**Formation energy, bulk modulus, band gap and mean nearest-neighbour distance of crystals of space group Pm that contain phosphorus**

Below, formation energy, bulk modulus, band gap and mean nearest-neighbour distance for 10 crystals of space group Pm that contain phosphorus. All of it was calculated in VASP 6.6.1 at the PBEsol level.

| crystal | formation energy (eV/atom) | bulk modulus (GPa) | band gap (eV) | mean nearest-neighbour distance (Å) |
|---|---|---|---|---|
| AlGa2BP3N | −0.3931 | 116.3 | 0.000 | 1.9673 |
| Ga2In2SbAs2P | −0.1837 | 59.2 | 0.000 | 2.4839 |
| Al6As5P | −0.4540 | 74.7 | 1.230 | 2.4290 |
| Al3GaSb2AsP | −0.2488 | 64.4 | 0.725 | 2.4681 |
| Al3SbAs3P | −0.2015 | 52.1 | 0.000 | 2.4576 |
| Al3GaP2N2 | −0.6319 | 116.6 | 0.000 | 2.0210 |
| AlGa3SbAs2P | −0.2861 | 68.3 | 0.393 | 2.4354 |
| Al7GaP8 | −0.5477 | 86.7 | 1.646 | 2.3637 |
| Ga2In2SbAsP2 | −0.2023 | 62.1 | 0.000 | 2.4542 |
| GaIn3SbAs2P | −0.1674 | 56.5 | 0.000 | 2.5338 |

The highest bulk modulus belongs to Al3GaP2N2, at 116.6 GPa, and the lowest bulk modulus to Al3SbAs3P, at 52.1 GPa. A higher bulk modulus usually comes with a lower formation energy here, with some exceptions. The trend fails for AlGa2BP3N and Al6As5P. AlGa2BP3N leads in bulk modulus, 116.3 GPa to 74.7 GPa, and yet its formation energy of −0.3931 eV/atom is higher than the −0.4540 eV/atom of Al6As5P. AlGa2BP3N and Al3GaP2N2 match in bulk modulus, 116.3 GPa to 116.6 GPa, yet differ clearly in formation energy, −0.3931 eV/atom to −0.6319 eV/atom. Split the table: the 7 crystals that contain arsenic average 62.5 GPa in bulk modulus, the remaining ones 106.5 GPa.